Results for crystals of space group Pm-3m: shear modulus and linear thermal expansion coefficient at 300 K

For 7 crystals of space group Pm-3m, the shear modulus and linear thermal expansion coefficient at 300 K were calculated with PET-OMAD-S, using UPET, and are collected in the table below.

| crystal | shear modulus (GPa) | linear thermal expansion at 300 K (×10⁻⁶/K) |
|---|---|---|
| K8Se3S | 8.51 | 32.0 |
| HfNb3C4 | 152.24 | 6.5 |
| Na8Se3S | 14.77 | 30.1 |
| Co3NiSi8 | 81.89 | 8.1 |
| KNa3Cl4 | 13.13 | 44.2 |
| Li8Se3S | 25.84 | 28.9 |
| La3InN | 30.99 | 8.1 |

The shear modulus mostly runs against the linear thermal expansion coefficient at 300 K: crystals with a larger linear thermal expansion coefficient at 300 K generally show a lower shear modulus. An exception can be seen in KNa3Cl4 and K8Se3S. With a linear thermal expansion coefficient at 300 K of 44.2 ×10⁻⁶/K against 32.0 ×10⁻⁶/K, KNa3Cl4 has the larger linear thermal expansion coefficient at 300 K, and still its shear modulus is higher: 13.13 GPa against 8.51 GPa for K8Se3S. Consider Li8Se3S 28.9 ×10⁻⁶/K, Na8Se3S 30.1 ×10⁻⁶/K, K8Se3S 32.0 ×10⁻⁶/K. Replacing one element with the next one down its group raises the linear thermal expansion coefficient at 300 K at every step.